Single layers: electron affinity and ionisation energy

Below are 11 single layers. For each one, the table gives electron affinity and ionisation energy. The values come from LAK calculations in VASP. The crystal structures were relaxed beforehand with PBEsol.

| crystal | electron affinity (eV) | ionisation energy (eV) |
|---|---|---|
| ZnHgBr4 | 4.57 | 7.1 |
| BiSbBr6 | 3.89 | 6.9 |
| ZnHgI4 | 4.76 | 6.2 |
| In8Te2Se5S | 3.77 | 6.0 |
| Al6Se5S | 3.62 | 6.3 |
| VBr3 | 5.68 | 6.3 |
| ZnHgCl4 | 4.52 | 7.9 |
| ZnCdF4 | 4.51 | 9.2 |
| GaIn5Te2Se4 | 3.88 | 5.9 |
| HfSeS | 4.88 | 6.1 |
| ZrSnN2Cl2 | 5.36 | 7.4 |

In this table, ionisation energy and electron affinity show no clear relation. The highest ionisation energy in the table belongs to ZnCdF4. The lowest belongs to GaIn5Te2Se4.